The table holds 11 point defects in crystals that contain molybdenum with their distance to the site's neighbours, maximum gap near the Fermi level and change in volume per atom, all calculated with GFN1-xTB using tblite 0.8.0.

| crystal | crystal structure | defect | mean distance to neighbours (Å) | max. gap near the Fermi level (eV) | change in volume (%) |
|---|---|---|---|---|---|
| W2Mo2Se3S5 | Cm | Cr-doped, cell of 24 atoms | 2.37 | 0.6 | −2.71 |
| WMoS4 | P-6m2 | 25% Sc, −0.5% biaxial strain in the (0001) plane | 2.40 | 0.2 | −0.91 |
| WMoSe3S | Cm | P-doped, cell of 24 atoms | 2.46 | 0.8 | −1.04 |
| WMoSe4 | Pmma | P-doped, cell of 24 atoms | 2.47 | 0.6 | −1.59 |
| W3MoS8 | Pmm2 | 12.5% P | 2.49 | 0.7 | −2.49 |
| MoSe2 | P6_3/mmc | P-doped, cell of 24 atoms | 2.49 | 0.6 | −1.37 |
| W3MoSe2S6 | Pm | P-doped, cell of 24 atoms | 2.49 | 0.9 | −1.81 |
| WMoSeS3 | Pm | P-doped, cell of 24 atoms | 2.50 | 0.8 | −2.09 |
| WMoSe2S2 | P-6m2 | As-doped, cell of 24 atoms | 2.55 | 0.3 | −2.84 |
| MoS2 | P6_3/mmc | 6.25% As, +2% biaxial strain in the (0001) plane | 2.61 | 0.9 | −1.13 |
| MoSeS | R3m | 25% Cl | 2.91 | 0.2 | 2.60 |

The maximum gap near the Fermi level does not follow the change in volume per atom in any obvious way here.